Below are the minimum optical phonon frequency, minimum direct gap, lattice parameter a and density of 6 crystals of space group I-4m2. None of these values is measured: each was calculated with WC, using SIESTA.

```
crystal	min. optical phonon at Γ (cm⁻¹)	minimum direct gap (eV)	a (Å)	density (g/cm³)
HfGeO4	138	2.9	3.834	7.0
Cd2HgTe3	23	0.3	4.576	6.6
Zn3TeS2	52	1.2	4.004	4.8
Al2AgAsSe2	37	0.9	3.995	4.5
MgZn2Se3	54	1.7	4.089	4.5
Sc2AgAsSe2	12	1.4	4.345	4.4
```

The minimum optical phonon frequency and the lattice parameter a broadly move in opposite directions. A crystal with a higher minimum optical phonon frequency will usually have a smaller lattice parameter a, though not always. Compare MgZn2Se3 with Al2AgAsSe2: MgZn2Se3 has the higher minimum optical phonon frequency (54 cm⁻¹ against 37 cm⁻¹) but the larger lattice parameter a (4.089 Å against 3.995 Å). HfGeO4 has the highest minimum optical phonon frequency in the table, at 138 cm⁻¹, whereas the lowest minimum optical phonon frequency belongs to Sc2AgAsSe2, at 12 cm⁻¹.